For 8 crystals of space group Cmmm, band gaps were computed at the LDA level using FLEUR MaX-R8.1 and are summarized in the table. All structures had been relaxed with r2SCAN prior to these calculations. Mean atomic masses are derived from the formulae and do not result from the calculations.

```json
[
  {"crystal": "Sr2Cl2O", "band gap (eV)": 3.24, "mean atomic mass (u)": 52},
  {"crystal": "Sr2Br2O", "band gap (eV)": 3.00, "mean atomic mass (u)": 70},
  {"crystal": "Sr2I2O", "band gap (eV)": 2.31, "mean atomic mass (u)": 89},
  {"crystal": "YSc2InN4", "band gap (eV)": 0.68, "mean atomic mass (u)": 44},
  {"crystal": "Mn2AlB2", "band gap (eV)": 0.00, "mean atomic mass (u)": 32},
  {"crystal": "Al6CuPt3Rh2", "band gap (eV)": 0.00, "mean atomic mass (u)": 85},
  {"crystal": "Al6CuPt3Ir2", "band gap (eV)": 0.00, "mean atomic mass (u)": 100},
  {"crystal": "Al6Ni2CuPt3", "band gap (eV)": 0.00, "mean atomic mass (u)": 77}
]
```

No clear relation between mean atomic mass and band gap is apparent in this set. Moving down the group, the band gap drops without interruption (Sr2Cl2O 3.24 eV, Sr2Br2O 3.00 eV, Sr2I2O 2.31 eV). Crystals that contain oxygen (3 in total) show a mean band gap of 2.85 eV, compared with 0.14 eV for the others. It is not established by these calculations that all listed crystals can be synthesised, and some of them exist only as models.